None of the values in this table are measured. The mean nearest-neighbour distance, density and formation energy of these 17 crystals that contain gallium come from SevenNet-l3i5 calculations carried out in SevenNet.

```
crystal,structure,mean nearest-neighbour distance (Å),density (g/cm³),formation energy (eV/atom)
Sr2TaGaO6,P4/mbm,2.11,6.8,-2.740
Al3GaAg4O8,R-3m,1.99,6.3,-1.775
Ga2PbO4,Ama2,1.92,6.2,-1.671
Zn4Ga2O7,P6_3/mmc,1.98,5.6,-1.571
GaAlN2,Cm,1.92,4.6,-0.980
AlGa5PN5,Cm,1.98,5.2,-0.456
Ga3Ni2,P-3m1,2.45,7.7,-0.418
AlGa2As3,P3m1,2.49,4.6,-0.401
AlGa2In2P5,Cm,2.42,4.0,-0.383
Ga4As3P,R3m,2.44,4.8,-0.362
AlGaFe2Co4,P4/nmm,2.47,7.9,-0.342
AlGa2SbAs2,I-4m2,2.53,4.7,-0.310
Ga4Sb2AsP,Pm,2.48,5.1,-0.236
Ga2Co3Sn2,Cm,2.49,8.1,-0.166
Ga4In2Sb5P,Pm,2.61,5.3,-0.156
GaIn2N3,P3m1,2.08,6.5,-0.075
Ga4N,Pm-3m,2.30,6.4,0.273
```

If you look for a link between density and formation energy in these data, you will not find a clear one. The highest density in the table belongs to Ga2Co3Sn2, at 8.1 g/cm³, and the lowest to AlGa2In2P5, at 4.0 g/cm³. Among the crystals that contain phosphorus, of which there are 5, the density averages 4.9 g/cm³. The rest of the table averages 6.3 g/cm³.